For 6 crystals of space group Pm-3m, the table gives the density of states near the Fermi level, degree of spin polarisation near the Fermi level and net spin moment per atom as calculated in GPAW at the WC level. The mean atomic mass was obtained from the formula and is not an output of the runs.

```
crystal  DOS within 0.2 eV of the Fermi level (states/eV per atom)  mean atomic mass (u)  degree of spin polarisation (%)  net moment per atom (μB)
Mn3InC                                                        0.85                 58.33                               36                     0.867
GaCo3N                                                        0.67                 52.11                               22                     0.480
ZnCo3C                                                        0.76                 50.84                               53                     0.203
Mn3GaC                                                        0.71                 49.31                               37                     0.764
ZnFe3C                                                        0.70                 48.99                               70                     0.809
Mn3AlC                                                        0.72                 40.76                               37                     0.731
```

The net spin moment per atom ranges from 0.203 μB for ZnCo3C to 0.867 μB for Mn3InC. Sorting the rows by net spin moment per atom leaves the density of states near the Fermi level without any recognisable pattern. For the 3 entries that contain manganese, the mean net spin moment per atom comes to 0.787 μB. The other entries average 0.497 μB. The net spin moment per atom increases at every step of the series Mn3AlC 0.731 μB, Mn3GaC 0.764 μB, Mn3InC 0.867 μB, where only one element changes down a group.